**Band gap and elastic constant C12 of crystals that contain indium**

The table lists band gap and elastic constant C12 for 11 crystals that contain indium, calculated with PBE+D3 in CP2K 2026.2.

```
crystal       structure  band gap (eV)  C12 (GPa)
GaIn2Sb3           P3m1          0.000       27.4
GaInAsN            P3m1          0.000       74.1
InN         zinc blende          0.000      106.5
LaIn3        Cu3Au type          0.000       34.2
InAs        zinc blende          0.000       41.4
GaInS3              R3c          0.194       79.1
InAlSb2             R3m          0.302       29.3
In2SeS            P-3m1          0.428       22.7
LiIn2AgTe4          I-4          0.779       29.4
AlInP2              R3m          1.401       46.5
ZnIn2S4             I-4          1.518       36.5
```

The highest elastic constant C12 in the table belongs to InN (106.5 GPa), the lowest to In2SeS (22.7 GPa). The elastic constant C12 and the band gap vary largely independently of one another across the table.